This exercise uses calculated data for 12 crystals that contain boron. The table gives minimum direct gap and effective hole mass, obtained with GLLB-SC in GPAW. The geometries used here come from an earlier relaxation with PBEsol.

```
crystal     structure  minimum direct gap (eV)  hole mass (mₑ)
B3BiSbAs         P3m1                     0.62           0.188
AlBAs2          P-4m2                     1.15           0.240
B4AsP3          I-42m                     1.89           0.263
AlBAs2            R3m                     0.90           0.238
B6PN5              R3                     5.80           1.185
AlBP2            P3m1                     1.71           0.431
GaB2PN2          P3m1                     1.08           0.388
AlBAs2           P3m1                     0.66           0.270
AlGaInB5N8         Pm                     4.09           1.005
GaBP2            P3m1                     1.43           0.335
B3P2N            Imm2                     1.45           0.294
AlB2N3          I-4m2                     5.79           0.883
```

The largest minimum direct gap in the table belongs to B6PN5, at 5.80 eV. The smallest belongs to B3BiSbAs, at 0.62 eV. There is a general trend between the effective hole mass and the minimum direct gap. It is not strict, but a larger effective hole mass mostly means a larger minimum direct gap. An example against the trend is GaB2PN2 compared with B4AsP3. With 0.388 mₑ against 0.263 mₑ, GaB2PN2 has the larger effective hole mass. Its minimum direct gap, however, is smaller: 1.08 eV against 1.89 eV. We find the same kind of exception for AlBAs2 (P3m1) and AlBAs2 (P-4m2). Here AlBAs2 (P3m1) has the larger effective hole mass, 0.270 mₑ compared with 0.240 mₑ. Its minimum direct gap should then follow the tendency. Instead, the minimum direct gap of AlBAs2 (P3m1) is smaller, at 0.66 eV compared with 1.15 eV for AlBAs2 (P-4m2). These results do not show which crystals can actually be made. Some of the crystals are known only from calculations.